For 12 crystals that contain tin we calculated the longitudinal speed of sound and shear modulus with GFN1-xTB, using tblite, and the results are collected in the following table.

| crystal | structure | longitudinal speed of sound (km/s) | shear modulus (GPa) |
|---|---|---|---|
| Si3Sn | P-4m2 | 6.0 | 32.71 |
| Si6Ge5Sn | P31m | 5.7 | 36.26 |
| Si7Ge4Sn3 | Cm | 5.4 | 33.45 |
| Si3Ge3SnC | R3m | 5.3 | 26.73 |
| Si5Sn3 | Cmm2 | 5.0 | 23.40 |
| SiGe9Sn2 | Cm | 4.7 | 30.46 |
| SiSn | P6_3mc | 4.5 | 20.23 |
| Si3Ge4Sn3 | R3m | 4.5 | 24.08 |
| Si3Ge3Sn2 | P3m1 | 4.5 | 17.89 |
| SiGe4Sn5 | Cm | 4.2 | 23.12 |
| SiSn5 | P-3m1 | 3.8 | 15.56 |
| Ge5Sn4Pb | R3m | 3.7 | 18.91 |

As a rule of thumb for this table, the shear modulus is higher in crystals whose longitudinal speed of sound is higher. Not every pair fits. Si3Ge3Sn2 has a longitudinal speed of sound of 4.5 km/s and SiGe4Sn5 one of 4.2 km/s, so the longitudinal speed of sound of Si3Ge3Sn2 is higher, but the shear modulus of Si3Ge3Sn2 is lower: 17.89 GPa, compared with 23.12 GPa for SiGe4Sn5. Of the crystals in the table, Si6Ge5Sn has the highest shear modulus, at 36.26 GPa, and SiSn5 has the lowest shear modulus, at 15.56 GPa.